**Screening of point defects in crystals that contain oxygen by distance to the site's neighbours, change in volume per atom, maximum gap near the Fermi level and maximum atomic spin moment**

For this screening we calculated the distance to the site's neighbours, change in volume per atom, maximum gap near the Fermi level and maximum atomic spin moment of 9 point defects in crystals that contain oxygen using r2SCAN as implemented in VASP 6.6.1, and the results are collected in the table.

| crystal | crystal structure | defect | mean distance to neighbours (Å) | change in volume (%) | max. gap near the Fermi level (eV) | max. spin moment of an atom (μB) |
|---|---|---|---|---|---|---|
| LuAlO3 | R3c | 25% Cd | 2.22 | 12.36 | 4.47 | 0.110 |
| Li2O | R-3m | 12.5% N, +2% biaxial strain in the (111) plane | 2.05 | 1.97 | 4.05 | 0.551 |
| SiO2 | P4_12_12 | 25% Sb | 1.97 | 9.51 | 3.16 | 0.225 |
| Y2O3 | P-3m1 | 5.56% N | 2.59 | 0.52 | 2.63 | 0.557 |
| NaNO3 | R-3c | 25% Ge | 1.72 | 4.63 | 2.50 | 0.301 |
| In6WO12 | R-3 | 4.17% N | 2.27 | 0.71 | 1.62 | 0.590 |
| CoCO3 | R-3c | Cd-doped, cell of 40 atoms | 2.26 | 3.15 | 1.50 | 2.719 |
| TiO2 | I4_1/amd | Ag-doped, cell of 30 atoms | 2.05 | 1.98 | 1.27 | 0.336 |
| BiSeO | I4/mmm | As-doped, cell of 30 atoms | 2.32 | 0.17 | 0.31 | 0.183 |

The largest change in volume per atom belongs to LuAlO3 with 25% Cd and the smallest change in volume per atom to As-doped BiSeO, with 12.36 % and 0.17 % respectively. There is a general tendency for a larger change in volume per atom to come with a smaller distance to the site's neighbours, with some exceptions. Compare LuAlO3 with 25% Cd with NaNO3 with 25% Ge: the change in volume per atom is larger for LuAlO3 with 25% Cd (12.36 % against 4.63 %), while the distance to the site's neighbours is larger (2.22 Å against 1.72 Å). Cd-doped CoCO3 does not follow the tendency either. Its change in volume per atom of 3.15 % is larger than the 1.97 % of Li2O with 12.5% N, while its distance to the site's neighbours of 2.26 Å is larger than that of Li2O with 12.5% N, which is 2.05 Å.